Values of volume per atom and lattice parameter c were computed with PBE in CP2K 2026.2 for 7 crystals of space group P4/nmm that contain nitrogen. They are listed below.

```
crystal	volume per atom (Å³)	c (Å)
CrWN	10.69	7.318
LaNiBN	13.22	7.525
TaMoN	12.38	7.827
ScHfN2	11.51	9.047
TiInN2	11.57	9.361
CaNiBN	11.96	7.636
TaNbN	13.22	8.043
```

Comparing the lattice parameter c with the volume per atom for these crystals gives no clear relation. With 9.361 Å, TiInN2 has the largest lattice parameter c in the table, while CrWN has the smallest, 7.318 Å.